# Calculated shear modulus and lattice parameter c for crystals with the wurtzite structure

The table lists the shear modulus and lattice parameter c of 17 crystals with the wurtzite structure, calculated with SevenNet-0 in SevenNet.

| crystal | shear modulus (GPa) | c (Å) |
|---|---|---|
| SiGe | 32.4 | 6.586 |
| BeTe | 17.1 | 6.596 |
| InN | 47.9 | 5.804 |
| AlAs | 33.9 | 6.666 |
| BeSe | 37.5 | 6.043 |
| CdS | 13.5 | 6.863 |
| InAs | 16.2 | 7.158 |
| CdO | 18.3 | 5.855 |
| InSb | 12.8 | 7.711 |
| ZnSe | 22.6 | 6.664 |
| AlP | 31.8 | 6.358 |
| NbN | 40.1 | 6.142 |
| CdSe | 12.3 | 7.183 |
| ZnO | 38.4 | 5.299 |
| WN | 40.9 | 6.461 |
| BeS | 50.1 | 5.632 |
| AlN | 101.5 | 5.015 |

The lattice parameter c tended to fall as the shear modulus rose. The tendency did not hold for AlAs compared with CdO: with a higher shear modulus (33.9 GPa against 18.3 GPa), AlAs had a larger lattice parameter c, 6.666 Å against 5.855 Å. The shear modulus did not vary monotonically down the group in the series AlN 101.5 GPa, AlP 31.8 GPa, AlAs 33.9 GPa.